The table gives calculated band gap on the k-point mesh and volume per atom for 16 crystals that contain oxygen. The calculations were done in VASP at the PBE+U level. Zero stands for any gap under 0.1 eV. Only the mean atomic mass is not a calculated result here. It follows from the formula alone.

```
crystal             gap on the k-point mesh (eV)  volume per atom (Å³)  mean atomic mass (u)
ErTaCrO6 (C2)                               1.10                  12.4                  55.1
LiFeAsO4 (Pnma)                             2.22                  11.7                  28.8
Ti2CoO4 (spinel)                            0.00                  11.1                  31.2
Li4Mn5Sb3O16 (Cm)                           0.00                  11.7                  33.0
LiTaNiO4 (C2)                               3.17                  11.4                  44.4
La3GdBr4O4 (P4mm)                           3.96                  24.2                  79.8
LiErV3O8 (P3m1)                             1.47                  11.4                  35.0
K3MnB2O6 (Pnnm)                             1.39                  16.0                  24.2
YNbMn2O6 (P2_1/c)                           2.62                  12.5                  38.8
MnRu2O6 (R-3m)                              0.00                  10.7                  39.2
CsNbCo2O6 (Pmn2_1)                          1.65                  18.5                  44.0
Li5FeNi4O10 (R-3m)                          0.00                   8.8                  24.3
MgMnSnO4 (Imma)                             1.54                  12.5                  37.4
Na3V3O8 (P-3m1)                             1.89                  13.4                  25.0
Mn2Cu5O6 (P-31m)                            0.00                  11.1                  40.3
KMn3Cr4O12 (Im-3)                           0.00                  10.4                  30.2
```

Most of the time, the crystals whose volume per atom is larger are also the ones whose band gap on the k-point mesh is larger. This does not hold for K3MnB2O6 and LiTaNiO4, though: the volume per atom of K3MnB2O6 is larger (16.0 Å³ compared with 11.4 Å³), yet its band gap on the k-point mesh is smaller than that of LiTaNiO4 (1.39 eV compared with 3.17 eV).